Crystals of three elements: calculated formation energy, mean nearest-neighbour distance and net spin moment per atom

Calculated values of the formation energy, mean nearest-neighbour distance and net spin moment per atom for 7 crystals of three elements are summarized below. The calculations used PBE as implemented in SIESTA 5.4.2. The mean atomic mass is given for reference and follows from the formula, not from the calculations.

```json
[
  {"crystal": "FeCo2O4", "structure": "spinel", "mean atomic mass (u)": 34, "formation energy (eV/atom)": -1.13, "mean nearest-neighbour distance (Å)": 1.9406, "net moment per atom (μB)": 0.57},
  {"crystal": "CaTiCl5", "structure": "C2/c", "mean atomic mass (u)": 38, "formation energy (eV/atom)": -2.13, "mean nearest-neighbour distance (Å)": 2.4558, "net moment per atom (μB)": 0.14},
  {"crystal": "Sr3Ru2O7", "structure": "I4/mmm", "mean atomic mass (u)": 48, "formation energy (eV/atom)": -2.10, "mean nearest-neighbour distance (Å)": 2.1410, "net moment per atom (μB)": 0.32},
  {"crystal": "TiMnCo2", "structure": "Heusler", "mean atomic mass (u)": 55, "formation energy (eV/atom)": -0.30, "mean nearest-neighbour distance (Å)": 2.5326, "net moment per atom (μB)": 1.24},
  {"crystal": "MnCdS2", "structure": "R3m", "mean atomic mass (u)": 58, "formation energy (eV/atom)": -0.65, "mean nearest-neighbour distance (Å)": 2.4603, "net moment per atom (μB)": 1.25},
  {"crystal": "CoNi2Rh", "structure": "C2/m", "mean atomic mass (u)": 70, "formation energy (eV/atom)": 0.03, "mean nearest-neighbour distance (Å)": 2.5218, "net moment per atom (μB)": 1.00},
  {"crystal": "Co2Ir2Ru", "structure": "I4/mmm", "mean atomic mass (u)": 121, "formation energy (eV/atom)": 0.02, "mean nearest-neighbour distance (Å)": 2.5718, "net moment per atom (μB)": 0.69}
]
```

A higher mean atomic mass is mostly accompanied by a larger mean nearest-neighbour distance in this set, though not in every case. Compared with CaTiCl5, Sr3Ru2O7 has a higher mean atomic mass (48 u versus 38 u) but a mean nearest-neighbour distance that is smaller (2.1410 Å versus 2.4558 Å), contrary to the general tendency.